# Crystals that contain titanium: formation energy, mean nearest-neighbour distance and density

The table lists the formation energy, mean nearest-neighbour distance and density of 9 crystals that contain titanium, calculated with MACE-MPA-0 in MACE.

| crystal | formation energy (eV/atom) | mean nearest-neighbour distance (Å) | density (g/cm³) |
|---|---|---|---|
| TiCo3Rh3Mo (P-4m2) | −0.2625 | 2.619 | 9.885 |
| Ti4Ag3Ir (P4/mmm) | −0.1201 | 2.750 | 8.679 |
| TiNiGe2 (Pmn2_1) | −0.3355 | 2.464 | 7.042 |
| Sr2TiIrO6 (I4/m) | −2.5351 | 2.110 | 6.780 |
| BaSrTiRuO6 (P4/nmm) | −2.5684 | 2.152 | 6.056 |
| La2ScTiO6 (I4/m) | −3.5027 | 2.113 | 6.045 |
| Y2Ti4AgAuO12 (Pm) | −2.7769 | 1.961 | 5.894 |
| BaSrZrTiO6 (Pmmm) | −3.2943 | 2.188 | 5.510 |
| BaSrTi2O6 (P4mm) | −3.2572 | 2.087 | 5.389 |

The density ranges from 5.389 g/cm³ for BaSrTi2O6 to 9.885 g/cm³ for TiCo3Rh3Mo. The formation energy and the density tend to increase together: crystals with a higher formation energy mostly have a higher density. The trend is broken by BaSrTi2O6 and La2ScTiO6. With −3.2572 eV/atom, BaSrTi2O6 has a higher formation energy than La2ScTiO6 with −3.5027 eV/atom, but the density of BaSrTi2O6 (5.389 g/cm³) is lower than that of La2ScTiO6 (6.045 g/cm³). Separating the 6 crystals that contain oxygen from the others gives mean densities of 5.946 g/cm³ and 8.535 g/cm³, respectively.